## Ionisation energy and band gap for a set of single layers

For 8 single layers, the ionisation energy and band gap given here were calculated with LDA, using GPAW 26.7.0 with local orbitals.

```
crystal	ionisation energy (eV)	band gap (eV)
Zr2PtSnSe8	5.5	0.23
SnTe	4.1	0.52
SnSe	4.3	0.59
Sb4Te3S3	5.1	0.65
Sb2Te2S	4.9	0.65
Sb2Te3	4.8	0.79
Sb2S3	5.4	1.09
SnS	4.6	1.27
```

Among these crystals, Zr2PtSnSe8 has the highest ionisation energy, at 5.5 eV, and SnTe the lowest, at 4.1 eV. The ionisation energy does not follow the band gap in any clear way here. For the 4 crystals in the table that contain tin, the mean ionisation energy comes to 4.6 eV. The remaining crystals have a mean of 5.0 eV.